**Data on point defects in crystals that contain ruthenium: density of states near the Fermi level and substitution energy**

Calculations with PBE in VASP 6.6.1 gave the density of states near the Fermi level and substitution energy listed here for 7 point defects in crystals that contain ruthenium.

```
crystal,crystal structure,defect,DOS within 0.4 eV of the Fermi level (states/eV per atom),substitution energy (eV)
Al6Cu2Ru,P-3m1,"Pd-doped, cell of 36 atoms",0.36,-1.097
Hf3Ru2,P6_3/m,"Fe-doped, cell of 30 atoms",0.85,-0.225
Ru3Re,P6_3/mmc,"Mo-doped, cell of 24 atoms",0.75,0.026
Al4RuMo,Cmmm,"Zn-doped, cell of 36 atoms",0.83,0.926
PdRuSi4,R-3m,"In-doped, cell of 24 atoms",0.39,1.010
IrRu,R-3m,"Ag-doped, cell of 32 atoms",1.01,1.877
LaRu3B2,P6/mmm,"Cl-doped, cell of 36 atoms",0.68,2.274
```

The highest substitution energy in the table belongs to Cl-doped LaRu3B2, at 2.274 eV, and the lowest to Pd-doped Al6Cu2Ru, at −1.097 eV. Within this table, the density of states near the Fermi level does not follow the substitution energy in any clear way.